This table records the density and mean nearest-neighbour distance calculated for 15 crystals of space group C2/c. MACE 0.3.16 was used with MACE-MPA-0 throughout. No calculation was needed for the mean atomic mass, which followed from the formula.

| crystal | mean atomic mass (u) | density (g/cm³) | mean nearest-neighbour distance (Å) |
|---|---|---|---|
| NaLiC2 | 13.5 | 1.53 | 1.81 |
| NiH2SO5 | 19.2 | 3.25 | 1.39 |
| Al2Si2O7 | 20.2 | 3.08 | 1.66 |
| AlCuSi2O6 | 24.3 | 2.81 | 1.66 |
| Sc2AlN3 | 26.5 | 4.17 | 2.14 |
| NaMgAlS3 | 28.4 | 2.20 | 2.35 |
| Mg2Zn | 38.0 | 3.20 | 2.91 |
| Li2TaNbO6 | 38.4 | 5.04 | 2.00 |
| Li2HfO3 | 40.1 | 6.55 | 2.08 |
| NaFeSn2O6 | 41.2 | 4.76 | 2.04 |
| La2SO6 | 45.1 | 5.37 | 1.89 |
| VAg3O4 | 54.8 | 5.78 | 1.93 |
| Sr2ZnPd2 | 90.7 | 6.10 | 2.85 |
| LaNbSe4 | 91.3 | 5.57 | 2.61 |
| NiPt3 | 161.0 | 18.20 | 2.70 |

No crystal in the table had a density above that of NiPt3, which was 18.20 g/cm³, or below that of NaLiC2, which was 1.53 g/cm³. Crystals with a higher density mostly had a higher mean atomic mass as well. NiH2SO5 and NaMgAlS3 went against this. With a density of 3.25 g/cm³, NiH2SO5 exceeded NaMgAlS3, at 2.20 g/cm³, yet the mean atomic mass of NiH2SO5 was 19.2 u and thus lower than the 28.4 u of NaMgAlS3. Compared with NiH2SO5, NaMgAlS3 had heavier atoms but a larger volume per atom (21.5 Å³ against 9.8 Å³), and this made it the less dense of the two.